### A table of net spin moments per atom for crystals that contain aluminium

The net spin moments per atom given below for 11 crystals that contain aluminium come from calculations with r2SCAN in VASP 6.6.1. The crystal structures had been relaxed beforehand with PBEsol. The mean atomic mass is not a result of the calculations but follows directly from the formula.

\begin{tabular}{lrr}
\hline
crystal & net moment per atom (μB) & mean atomic mass (u) \\
\hline
CeAlSn (I4\_1md) & 0.361 & 95.3 \\
AlRuBi2O6 (R-3) & 0.100 & 64.2 \\
AlFe2Bi3O9 (Cmmm) & 0.546 & 60.6 \\
AlFeBi2O6 (R3) & 0.497 & 59.7 \\
AlGaNi6 (P4/mmm) & 0.225 & 56.1 \\
La2AlRuO6 (P4/mmm) & 0.100 & 50.2 \\
Al2Co5 (R-3m) & 1.092 & 49.8 \\
Al3Co2Ni2 (R-3m) & 0.535 & 45.2 \\
La3TiAl2O9 (P4/mmm) & 0.053 & 44.2 \\
Al4CoNi3 (Im-3m) & 0.185 & 42.9 \\
AlFe2B2 (Cmmm) & 0.588 & 32.1 \\
\hline
\end{tabular}

No consistent trend links the mean atomic mass to the net spin moment per atom in these data. At one end of the range sits Al2Co5, whose net spin moment per atom is 1.092 μB, and at the other end sits La3TiAl2O9, with 0.053 μB.